Listed are 8 crystals that contain silicon with their mean nearest-neighbour distance and formation energy, all computed at the PET-OMat-S level in UPET 0.3.1.

| crystal | structure | mean nearest-neighbour distance (Å) | formation energy (eV/atom) |
|---|---|---|---|
| Hf2Si4Ge5C | P3m1 | 2.3256 | 0.306 |
| Si7Ge5 | P3m1 | 2.4024 | 0.025 |
| Si5GeSb8 | Pm | 2.6609 | 0.360 |
| NiPd3SiGe3 | Pm | 2.4497 | −0.412 |
| Si5SnPbC5 | P3 | 1.9986 | 0.356 |
| Co2SiGe | P2_1 | 2.3373 | −0.384 |
| TiCo6SiGe5 | P6mm | 2.4359 | −0.315 |
| Si2GeN4 | Pm | 1.7630 | −0.795 |

Across these crystals, formation energy and mean nearest-neighbour distance vary without a clear connection.